Below are Fermi velocity and net spin moment per atom for 7 crystals with the Heusler structure that contain cobalt. All numbers come from our own r2SCAN+rVV10 calculations in VASP 6.6.1. Before these calculations, another method, PBEsol, relaxes the crystal structures.

```json
[
  {"crystal": "MnCo2Sb", "mean Fermi velocity (×10⁵ m/s)": 8.421, "net moment per atom (μB)": 1.50},
  {"crystal": "AlFeCo2", "mean Fermi velocity (×10⁵ m/s)": 7.040, "net moment per atom (μB)": 1.25},
  {"crystal": "ZrCo2Sn", "mean Fermi velocity (×10⁵ m/s)": 5.218, "net moment per atom (μB)": 0.50},
  {"crystal": "ZnCo2As", "mean Fermi velocity (×10⁵ m/s)": 5.159, "net moment per atom (μB)": 0.41},
  {"crystal": "MnBe2Co", "mean Fermi velocity (×10⁵ m/s)": 4.710, "net moment per atom (μB)": 0.84},
  {"crystal": "CrBe2Co", "mean Fermi velocity (×10⁵ m/s)": 4.693, "net moment per atom (μB)": 0.86},
  {"crystal": "TlFeCo2", "mean Fermi velocity (×10⁵ m/s)": 3.973, "net moment per atom (μB)": 1.41}
]
```

The net spin moment per atom and the Fermi velocity vary here without any clear connection. The Fermi velocity is highest for MnCo2Sb (8.421 ×10⁵ m/s) and lowest for TlFeCo2 (3.973 ×10⁵ m/s).